### Crystals of space group C2/m and their calculated effective hole mass, band gap and shear modulus

Listed in this table are 8 crystals of space group C2/m, together with their effective hole mass, band gap and shear modulus. All values were calculated with PBEsol using the unnamed plane-wave code.

```
crystal,hole mass (mₑ),band gap (eV),shear modulus (GPa)
NaIn3Ag2S6,0.4,0.3,26.5
TlCu7O4,0.4,0.5,6.6
Ca6Ge2SO,0.2,0.6,23.7
Tl2CuAuO2,1.0,0.7,4.2
LiCu7O4,0.4,0.9,8.1
SiGe3O8,1.3,2.2,148.4
ZrIn2F6,0.9,2.7,7.3
Al4SnO8,4.4,3.5,87.3
```

The values of band gap lie between 0.3 eV, found for NaIn3Ag2S6, and 3.5 eV, found for Al4SnO8. The effective hole mass generally increases with the band gap. Where the band gap is larger, the effective hole mass is for the most part larger too. Compare Ca6Ge2SO and NaIn3Ag2S6: the band gap is larger for Ca6Ge2SO (0.6 eV against 0.3 eV), whereas the effective hole mass of Ca6Ge2SO is smaller (0.2 mₑ against 0.4 mₑ). This does not follow the tendency. Whether each of these crystals can actually be prepared is not established by such calculations. Some are known only as theoretical structures.